## The elastic constant C11, Young's modulus and elastic constant C12 of crystals of space group P3m1 that contain sulfur compared

Consider the 14 crystals of space group P3m1 that contain sulfur in the table below, whose elastic constant C11, Young's modulus and elastic constant C12 have been obtained from MACE-MPA-0+D3(BJ) calculations run in MACE 0.3.16.

```
crystal      C11 (GPa)  Young's modulus (GPa)  C12 (GPa)
ZrHf2Se5S          117                   57.4      17.30
GaIn3Te2SeS         52                   29.8      17.66
Hf2Se3S            123                   59.8      18.15
Hf2TiSe3S3         129                   60.1      24.83
Hf2SeS3            141                   62.1      26.56
In2SeS              72                   40.9      26.69
GaInS2              80                   47.8      26.76
ZrHfSeS3           141                   60.3      26.99
Ga2SeS             104                   54.5      32.36
Al2SeS              98                   33.0      32.49
TiSnSeS3           122                   53.2      35.29
Sn4SeS7            135                   61.6      45.83
Mg3Zn2CdS6          99                   52.6      50.83
W2Mo2SeS7          266                  102.8      60.66
```

If we order the crystals by Young's modulus, the elastic constant C11 mostly increases along the list, so a higher Young's modulus tends to come with a higher elastic constant C11. ZrHf2Se5S and TiSnSeS3 go against this tendency. ZrHf2Se5S has the higher Young's modulus (57.4 GPa against 53.2 GPa), yet its elastic constant C11 is lower: 117 GPa against 122 GPa.